The following table gives calculated values of density and elastic constant C13 for 19 crystals of space group P6/mmm. The calculations were carried out in UPET at the PET-MAD-S 1.6 level.

| crystal | density (g/cm³) | C13 (GPa) |
|---|---|---|
| LaIr3Pb2 | 14.82 | 106.34 |
| BaSb2 | 5.74 | 10.59 |
| YMg2 | 2.88 | 17.09 |
| WS2O | 4.91 | 18.04 |
| YH2Cl | 3.11 | −8.44 |
| HfAl2 | 7.38 | 66.69 |
| Nb | 8.35 | 72.37 |
| NbGa2 | 8.12 | 87.24 |
| LiInC12 | 2.79 | 2.33 |
| Sc2Zr2Al3 | 4.17 | 43.24 |
| LiZnC12 | 2.06 | −10.76 |
| SrGa2 | 4.95 | 24.26 |
| MoO3 | 4.01 | 35.55 |
| MgTiB4 | 3.58 | 37.33 |
| TaB2 | 12.29 | 158.83 |
| LiHgC12 | 3.39 | −11.88 |
| Sc2Hf2Al3 | 6.33 | 41.60 |
| YPb2 | 9.59 | 38.01 |
| SrSn2 | 5.51 | 16.86 |

A general tendency emerges from the data, in that a higher density is usually found in crystals with a higher elastic constant C13. One pair that departs from this trend is MgTiB4 and BaSb2. Although the elastic constant C13 of MgTiB4 is higher (37.33 GPa compared with 10.59 GPa), its density of 3.58 g/cm³ is lower than the 5.74 g/cm³ found for BaSb2. If only the 3 crystals that contain carbon are considered, the average elastic constant C13 is −6.77 GPa, whereas the other crystals give an average of 47.85 GPa.